### Values of volume per atom and density in crystals of space group Pmm2 that contain nitrogen

Using VASP and PBE, we obtained the volume per atom and density of 16 crystals of space group Pmm2 that contain nitrogen, listed in the table that follows. The mean atomic mass is not produced by the calculations but is fixed by the formula.

```
crystal,mean atomic mass (u),volume per atom (Å³),density (g/cm³)
TiV2WN4,48.7,9.35,8.65
Nb4C3N,52.7,11.42,7.66
YGa2InN4,49.9,11.92,6.95
ZrVN2,42.5,10.61,6.66
LuSbPNF2,63.3,16.69,6.30
AlIn5N6,57.1,15.06,6.29
Y2Sc3In3N8,48.1,12.93,6.17
AlGaIn2N4,47.8,13.02,6.10
B4Sb3N,52.8,15.07,5.82
AlGaIn2As2N2,63.0,19.10,5.48
YAl3Ga2N6,32.8,10.11,5.38
YSc6InN8,36.6,12.14,5.00
Al3Ga3Sb5N,76.1,26.45,4.78
Sc3GaN4,32.6,13.06,4.14
KNaPbPN,62.9,27.29,3.82
Al3Ga3P5N,38.2,19.15,3.32
```

Crystals with a larger volume per atom mostly show a lower density, although not every pair need follow this. The trend does not hold for LuSbPNF2 and YAl3Ga2N6. Although the volume per atom of LuSbPNF2 is larger (16.69 Å³ versus 10.11 Å³), its density (6.30 g/cm³) is higher than that of YAl3Ga2N6 (5.38 g/cm³). Although LuSbPNF2 has the larger volume per atom, it is the denser of the two because its atoms are heavier on average, at 63.3 u against 32.8 u for YAl3Ga2N6. Looking at the density, the largest value belongs to TiV2WN4 (8.65 g/cm³) and the smallest to Al3Ga3P5N (3.32 g/cm³).

Whether all of these crystals can actually be made is not something these calculations can answer, and some of them are purely hypothetical.